The substitution energy, change in volume per atom and distance to the site's neighbours of point defects in crystals that contain tin

This table collects the substitution energy, change in volume per atom and distance to the site's neighbours of 11 point defects in crystals that contain tin. Each value was calculated in UPET with PET-OMAD-S.

```
crystal     crystal structure                      defect  substitution energy (eV)  change in volume (%)  mean distance to neighbours (Å)
SnTe                rock salt   S-doped, cell of 32 atoms                      -0.1                  -1.0                             3.03
ZnSnAs2                 I-42d  Au-doped, cell of 32 atoms                       0.9                   0.6                             2.49
CuAu5Sn6                 C2/m  Cd-doped, cell of 36 atoms                       0.6                   0.8                             2.89
ZnPt6Sn                P4/mmm  Ga-doped, cell of 32 atoms                      -0.5                   0.2                             2.76
Li5AlAgSn                 R3m  In-doped, cell of 32 atoms                       0.0                   1.8                             3.03
CdCu2SnSe4              I-42m  Ge-doped, cell of 32 atoms                       0.2                  -1.5                             2.43
LiScSn           half-Heusler  Pb-doped, cell of 24 atoms                       1.2                   4.6                             2.95
Ba2TaSnO6              P4/mmm  Bi-doped, cell of 40 atoms                       3.7                   2.7                             2.27
Si5Sn3                   P3m1   P-doped, cell of 32 atoms                      -0.1                  -0.2                             2.51
Si5Ge4Sn                 Imm2  Sb-doped, cell of 50 atoms                       0.7                   1.1                             2.63
SnPb3Te4                  R3m  Li-doped, cell of 32 atoms                      -0.8                  -0.7                             3.18
```

The substitution energy ranges from -0.8 eV for Li-doped SnPb3Te4 to 3.7 eV for Bi-doped Ba2TaSnO6. For most pairs of crystals, the one with the larger change in volume per atom also has the higher substitution energy.

The trend does not hold for Ga-doped ZnPt6Sn and Ge-doped CdCu2SnSe4. Although the change in volume per atom of Ga-doped ZnPt6Sn is larger, at 0.2 % compared with -1.5 %, its substitution energy is lower: -0.5 eV against 0.2 eV. Another counterexample is given by In-doped Li5AlAgSn and Au-doped ZnSnAs2. With 1.8 %, the change in volume per atom of In-doped Li5AlAgSn is larger than the 0.6 % of Au-doped ZnSnAs2, whereas the substitution energy of In-doped Li5AlAgSn, 0.0 eV, is lower than that of Au-doped ZnSnAs2, 0.9 eV. Only neutral defects are considered, and their energies assume atoms exchanged with the pure elements.